### Calculated gap between filled and empty levels and defect formation energy of germanium vacancies in crystals that contain oxygen

Using VASP and LDA, we calculated the gap between filled and empty levels and defect formation energy for 6 germanium vacancies in crystals that contain oxygen, and the table shows the results.

```json
[
  {"crystal": "Mg2TiGeO6", "crystal structure": "R3", "defect": "Ge vacancy, cell of 39 atoms", "gap between filled and empty levels (eV)": 0.000, "defect formation energy (eV)": 11.55},
  {"crystal": "GePbO4", "crystal structure": "Pmn2_1", "defect": "Ge vacancy, cell of 23 atoms", "gap between filled and empty levels (eV)": 0.000, "defect formation energy (eV)": 11.82},
  {"crystal": "GeSnO4", "crystal structure": "Cmmm", "defect": "Ge vacancy, cell of 23 atoms", "gap between filled and empty levels (eV)": 0.000, "defect formation energy (eV)": 12.41},
  {"crystal": "Zn2GeSnO6", "crystal structure": "R3", "defect": "Ge vacancy, cell of 39 atoms", "gap between filled and empty levels (eV)": 0.048, "defect formation energy (eV)": 10.49},
  {"crystal": "Ge4SN4O", "crystal structure": "Cm", "defect": "Ge vacancy (4-fold site), cell of 29 atoms", "gap between filled and empty levels (eV)": 0.078, "defect formation energy (eV)": 10.69},
  {"crystal": "GeO2", "crystal structure": "P3_221", "defect": "Ge vacancy, cell of 26 atoms", "gap between filled and empty levels (eV)": 0.106, "defect formation energy (eV)": 12.61}
]
```

There is no clear trend linking defect formation energy and gap between filled and empty levels among these crystals. All defects are taken as neutral. Their energies assume that atoms are exchanged with the pure elements.